## Worked example: the formation energy and density of states at the Fermi level of crystals that contain palladium

Here we look at 7 crystals that contain palladium. Their formation energy and density of states at the Fermi level, as listed below, are results of calculations with LDA, performed in VASP 6.6.1.

\begin{tabular}{lrrr}
\hline
crystal & structure & formation energy (eV/atom) & DOS at the Fermi level (states/eV per atom) \\
\hline
CoPd2Si6 & Immm & -0.4173 & 0.185 \\
Al2PdRu & P4/mmm & -0.8722 & 0.202 \\
NiPdSn2 & Pmn2\_1 & -0.3931 & 0.263 \\
NiPdSi2 & Pmn2\_1 & -0.5693 & 0.296 \\
NiPdGe2 & Pmn2\_1 & -0.4086 & 0.304 \\
AgPd & WC type & -0.0432 & 0.452 \\
Pd3Ir & P-6m2 & 0.0767 & 1.779 \\
\hline
\end{tabular}

The density of states at the Fermi level ranges from 0.185 states/eV per atom for CoPd2Si6 to 1.779 states/eV per atom for Pd3Ir. There is a general tendency for the density of states at the Fermi level to be higher where the formation energy is higher. The tendency does not hold for every pair. Compare CoPd2Si6 and Al2PdRu: CoPd2Si6 has the higher formation energy (−0.4173 eV/atom against −0.8722 eV/atom), while its density of states at the Fermi level is lower (0.185 states/eV per atom against 0.202 states/eV per atom). As we go down the group in the series NiPdSi2 0.296 states/eV per atom, NiPdGe2 0.304 states/eV per atom, NiPdSn2 0.263 states/eV per atom, the density of states at the Fermi level does not follow a steady trend.